Calculated Young's modulus and elastic constant C11 across crystals of three elements

Below are 17 crystals of three elements. For each one the table gives the Young's modulus and elastic constant C11, as calculated with PBEsol in VASP.

```
crystal,Young's modulus (GPa),C11 (GPa)
CaMoN2 (P6_3/mmc),394.75,439.21
PdGeO2 (P4/mmm),82.00,362.77
Ga2InN3 (I-4m2),212.54,304.45
LiNbO3 (P4mm),159.36,291.14
ThNi2Si2 (I4/mmm),208.33,275.14
LaOs2Si2 (I4/mmm),212.25,266.76
Sc3GaN (Pm-3m),222.77,260.65
TiAlNi2 (Heusler),190.07,233.97
YH2Cl (P6/mmm),61.76,120.36
CdSe3C (R-3c),39.44,83.94
BaSO4 (F-43m),63.84,78.99
MgCd3Te4 (P-4m2),36.27,62.56
CaSO4 (F-43m),15.52,51.58
K2AlF5 (P4/mmm),40.27,50.95
InTlTe2 (I4/mcm),39.37,40.59
RbZnBi (P4/nmm),26.00,37.63
Cs2PtF6 (Fm-3m),19.34,27.15
```

Of all entries, CaMoN2 has the highest elastic constant C11 at 439.21 GPa, and Cs2PtF6 has the lowest elastic constant C11 at 27.15 GPa. On the whole, Young's modulus and elastic constant C11 go together here: where the Young's modulus is higher, the elastic constant C11 is usually higher too. Exceptions exist. For Sc3GaN, the Young's modulus is 222.77 GPa and the elastic constant C11 260.65 GPa, for PdGeO2 they are 82.00 GPa and 362.77 GPa, so the Young's modulus of Sc3GaN is higher while its elastic constant C11 is lower.